For this part of the report we calculated the degree of spin polarisation near the Fermi level, density of states near the Fermi level and net spin moment per atom of 9 crystals of two elements using PBEsol in VASP, and the results are collected in the table. The geometries were relaxed first, using PBE, and then kept fixed for these calculations. Unlike the other columns, the mean atomic mass is taken from the formula and not from the calculations.

| crystal | structure | degree of spin polarisation (%) | mean atomic mass (u) | DOS within 0.2 eV of the Fermi level (states/eV per atom) | net moment per atom (μB) |
|---|---|---|---|---|---|
| TaCo2 | cubic Laves | 23 | 99.6 | 1.431 | 0.234 |
| Ni2Au | C2/m | 74 | 104.8 | 1.556 | 0.357 |
| CeY | R-3m | 40 | 114.5 | 3.080 | 0.423 |
| CoRu | C2/m | 8 | 80.0 | 1.299 | 0.484 |
| Ni3Pd | Pmmn | 82 | 70.6 | 2.053 | 0.592 |
| FeRu | R-3m | 1 | 78.5 | 1.234 | 0.976 |
| Co2Ir | C2/c | 0 | 103.4 | 1.345 | 1.117 |
| FeNi | CsCl type | 82 | 57.3 | 1.632 | 1.742 |
| MnFe3 | P2/m | 47 | 55.6 | 1.076 | 1.843 |

When we compare the mean atomic mass with the net spin moment per atom, we see that a higher mean atomic mass usually comes with a smaller net spin moment per atom. One case that goes against this is CeY compared with TaCo2. With a mean atomic mass of 114.5 u against 99.6 u, CeY has the higher mean atomic mass, but its net spin moment per atom of 0.423 μB is larger than the 0.234 μB of TaCo2. Likewise, for Co2Ir and CoRu the mean atomic mass is higher for Co2Ir (103.4 u against 80.0 u), but the net spin moment per atom does not go along with it: 1.117 μB for Co2Ir is larger than 0.484 μB for CoRu. Of all the crystals in the table, MnFe3 has the largest net spin moment per atom (1.843 μB) and TaCo2 the smallest (0.234 μB).